A computational survey of maximum gap near the Fermi level, maximum shift of a host atom and outward shift of the neighbours in point defects in crystals that contain silver

This table collects r2SCAN+D3(BJ)-ATM results for the maximum gap near the Fermi level, maximum shift of a host atom and outward shift of the neighbours of 8 point defects in crystals that contain silver. I performed the calculations with the unnamed code.

```
crystal	crystal structure	defect	max. gap near the Fermi level (eV)	max. shift of a host atom (Å)	mean outward shift of neighbours (Å)
CuAgBr2	P-4m2	Br vacancy, cell of 31 atoms	1.8	1.18	-0.98
AgCNO	Cmcm	N vacancy, cell of 31 atoms	1.8	1.57	-0.62
InAgGeSe4	I-4	Ag vacancy, cell of 34 atoms	1.5	0.20	-0.18
SrAgBiSe3	P2_1/m	Se vacancy (next to 1 Ag, 2 Bi and 3 Sr), cell of 23 atoms	1.4	0.57	-0.11
In5AgSe4S4	P-42m	In vacancy (next to 4 S), cell of 27 atoms	1.2	0.14	0.03
Ga2Ag2Te3S	C2	S-on-Te antisite (site 1 of 2), cell of 32 atoms	0.9	0.32	-0.23
ScZrAgSe4	Imma	Zr vacancy, cell of 27 atoms	0.4	0.24	-0.01
In2CuAgS4	P-4m2	In-on-Cu antisite, cell of 32 atoms	0.3	0.35	0.27
```

At the upper end of the outward shift of the neighbours values lies the In-on-Cu antisite in In2CuAgS4 with 0.27 Å. At the lower end lies the Br vacancy in CuAgBr2 with −0.98 Å. I observe a tendency for the maximum gap near the Fermi level to decrease as the outward shift of the neighbours increases, with some exceptions. An exception: the Se vacancy in SrAgBiSe3 has a larger outward shift of the neighbours than the S-on-Te antisite in Ga2Ag2Te3S (−0.11 Å against −0.23 Å), yet its maximum gap near the Fermi level of 1.4 eV is larger than the 0.9 eV of the S-on-Te antisite in Ga2Ag2Te3S. The mean outward shift of the neighbours is 0.04 Å for the 3 crystals that contain indium and −0.39 Å for those that do not.